This table holds calculated band gap and effective hole mass for 19 crystals that contain fluorine. The calculations used PBE and were run in FLEUR. I took the structures from an earlier relaxation with PBEsol.

```
crystal            band gap (eV)  hole mass (mₑ)
MgF2 (rutile)                7.1             3.0
CsLuF4 (R-3m)                6.4             3.9
SrMgF4 (R-3m)                6.0             3.3
CsF (rock salt)              5.6             1.9
YOF (R-3m)                   5.1             2.9
SrPbF4 (R-3m)                4.6             4.8
Mg4H7F (Amm2)                4.0             1.4
Cs2CdPbF6 (Fm-3m)            3.7             0.9
CdF2 (fluorite)              3.1             2.7
ScHF2 (P4/mmm)               3.1             0.7
CdPbF4 (P4/mmm)              3.0             2.3
Cd3PbF8 (Pm-3m)              2.8             2.2
BaLiTeF (P4/nmm)             2.7             0.6
K3TeF (Pm-3m)                2.6             0.7
LaMg2Te3F (P-6m2)            1.4             0.4
Tl2BrF (P4/mmm)              1.3             0.3
IrF3 (R-3c)                  1.2             2.2
BaAuTeF (P4/nmm)             0.7             0.4
LuTeF (R-3m)                 0.3             0.3
```

The effective hole mass and the band gap tend to move together in this set: crystals with a larger effective hole mass usually have a larger band gap. Against this trend, IrF3 has a band gap of 1.2 eV, which is smaller than the 3.1 eV of ScHF2, although its effective hole mass of 2.2 mₑ is larger than the 0.7 mₑ of ScHF2. For the crystals that contain tellurium, 5 in all, the mean effective hole mass comes to 0.5 mₑ, against 2.3 mₑ for the remaining ones.